The following table brings together 7 crystals that contain tin, with minimum direct gap, density and minimum optical phonon frequency for each, as calculated with r2SCAN in the unnamed program.

| crystal | structure | minimum direct gap (eV) | density (g/cm³) | min. optical phonon at Γ (cm⁻¹) |
|---|---|---|---|---|
| Si3SnO8 | C2/m | 4.323 | 5.23 | 181.60 |
| Ca2SnO4 | Imma | 3.171 | 4.26 | 114.77 |
| SnSiO4 | Cmmm | 3.023 | 5.92 | 150.40 |
| WSnO5 | Pm | 1.518 | 6.72 | −151.74 |
| HfTiNi2Sn2 | Pmn2_1 | 0.523 | 8.96 | 83.95 |
| ZnSnAs2 | I-42d | 0.332 | 5.48 | 65.91 |
| SnPb2S3 | Immm | 0.191 | 6.70 | −109.60 |

As a rule, crystals with a larger minimum direct gap here also have a higher minimum optical phonon frequency, though the pattern is not without exceptions. WSnO5 and ZnSnAs2 go against the tendency: WSnO5 has the larger minimum direct gap of the two (1.518 eV against 0.332 eV), while its minimum optical phonon frequency is lower (−151.74 cm⁻¹ against 65.91 cm⁻¹). A mean minimum direct gap of 3.009 eV for the 4 crystals that contain oxygen stands against 0.349 eV for all the others. The minimum direct gap spans a range from 0.191 eV for SnPb2S3 up to 4.323 eV for Si3SnO8. Wherever the phonon frequencies in the table drop below zero, the negative value marks an imaginary frequency, so the structure in this form is not a stable one.